Values of band gaps for crystals of space group R-3m

With LDA in GPAW, the band gaps were calculated for 12 crystals of space group R-3m, and the table collects the results. The calculations start from structures relaxed earlier with r2SCAN. The column of mean atomic mass is derived from the formula rather than calculated.

```
crystal  band gap (eV)  mean atomic mass (u)
MgHfN2             1.1                    58
InCuO2             0.4                    53
Sn2SO3             1.7                    53
BAs                0.2                    43
VCo2Ni             0.0                    57
Ga4I7              0.7                   106
SiGe5N8            2.1                    36
CaC2               2.6                    21
CoPtO2             0.0                    72
TiCrC2             0.0                    31
Cs2ClF             4.6                    80
GaCuS2             0.0                    49
```

The band gap does not follow the mean atomic mass in any clear way here. With LDA, calculated band gaps usually fall below measured values.